The following table gives refractive index, minimum optical phonon frequency, static permittivity and volume per atom for each of 8 crystals that contain silicon, as calculated at the LDA level in the unnamed code.

| crystal | structure | long-wavelength refractive index | min. optical phonon at Γ (cm⁻¹) | static relative permittivity | volume per atom (Å³) |
|---|---|---|---|---|---|
| SiGeO4 | Cmmm | 1.96 | 181.21 | 11.8 | 8.39 |
| Si3SnC4 | P-43m | 2.80 | 221.76 | 11.5 | 11.33 |
| HfSi5N8 | I-4 | 2.30 | 50.23 | 13.9 | 10.25 |
| CaSiF6 | Fm-3m | 1.37 | -32.98 | 4.3 | 14.55 |
| SiO2 | P3_121 | 1.59 | 127.75 | 4.7 | 12.22 |
| Si5GeN8 | I-4 | 2.19 | 222.39 | 9.7 | 9.67 |
| Li2SiO3 | Cmc2_1 | 1.65 | 207.20 | 6.1 | 9.35 |
| SnSiO4 | Cmmm | 2.01 | 135.35 | 12.6 | 9.68 |

There is a general tendency for the static permittivity to be higher in crystals whose refractive index is higher. An exception is found in Si3SnC4 and SnSiO4. The refractive index is 2.80 for Si3SnC4 and 2.01 for SnSiO4, so Si3SnC4 has the higher refractive index, while its static permittivity, 11.5, is lower than that of SnSiO4, 12.6. The comparison of Si5GeN8 with SiGeO4 also runs against the tendency. Although the refractive index of Si5GeN8 is higher (2.19 against 1.96), its static permittivity of 9.7 is lower than the 11.8 found for SiGeO4. The refractive index ranges from 1.37 for CaSiF6 to 2.80 for Si3SnC4.

When reading the phonon table, treat each negative frequency as an imaginary one. A structure with an imaginary frequency is not stable in this form.